Computed with r2SCAN (unnamed code): distance to the site's neighbours and change in volume per atom for 7 silicon-doped crystals that contain arsenic.

| crystal | crystal structure | defect | mean distance to neighbours (Å) | change in volume (%) |
|---|---|---|---|---|
| Ga2InAs3 | Cm | Si-doped, +0.8% biaxial strain in the (10-10) plane, cell of 24 atoms | 2.4451 | 0.53 |
| Al2Ga2AsP3 | Cm | Si-doped, cell of 32 atoms | 2.3953 | -0.04 |
| TaAs | I4_1md | Si-doped, cell of 36 atoms | 2.5927 | -0.26 |
| Al6SbAs5 | P3m1 | Si-doped, cell of 48 atoms | 2.4311 | -0.40 |
| In6SbAs5 | Pm | Si-doped, cell of 24 atoms | 2.5768 | -0.51 |
| GaB5As6 | Cm | Si-doped, cell of 36 atoms | 2.0444 | -0.68 |
| Ga4In2Sb5As | Pm | Si-doped, cell of 24 atoms | 2.6168 | -1.24 |

I see no consistent link between the change in volume per atom and the distance to the site's neighbours in these data. The 3 crystals that contain indium have a mean distance to the site's neighbours of 2.5462 Å, the others 2.3659 Å.